In the table below are the formation energy, effective electron mass and band gap of 10 crystals of space group P-1. These values were not taken from elsewhere but calculated by us with PBEsol in VASP. Unlike the other columns, the mean atomic mass was not calculated but taken from the formula of each crystal.

| crystal | formation energy (eV/atom) | electron mass (mₑ) | band gap (eV) | mean atomic mass (u) |
|---|---|---|---|---|
| La4Sc3InO12 | -3.387 | 1.9 | 4.05 | 50 |
| HfTiSn2O8 | -2.540 | 1.0 | 2.03 | 49 |
| NaV4SbO12 | -2.236 | 3.6 | 1.39 | 30 |
| ZrGe2SnO8 | -2.099 | 0.3 | 2.56 | 40 |
| Rb4SiO4 | -2.038 | 0.4 | 2.72 | 48 |
| Ca2MgBi2H4O10 | -1.632 | 0.5 | 1.39 | 36 |
| Na2ZrSe3 | -1.237 | 0.9 | 1.16 | 62 |
| YSc2In2N5 | -1.111 | 0.4 | 1.40 | 48 |
| KMoS2 | -0.946 | 0.5 | 0.87 | 50 |
| Fe2SbAsS2 | -0.532 | 1.2 | 0.53 | 62 |

The band gap ranges from 0.53 eV for Fe2SbAsS2 up to 4.05 eV for La4Sc3InO12. As the band gap becomes larger, the formation energy generally becomes lower, though a few crystals may depart from this pattern. The comparison between Rb4SiO4 and HfTiSn2O8 runs the other way. Although the band gap of Rb4SiO4 is larger, at 2.72 eV against 2.03 eV, its formation energy is higher, at -2.038 eV/atom against -2.540 eV/atom. The mean band gap of the 6 crystals that contain oxygen is 2.36 eV. The crystals that remain have a mean band gap of 0.99 eV.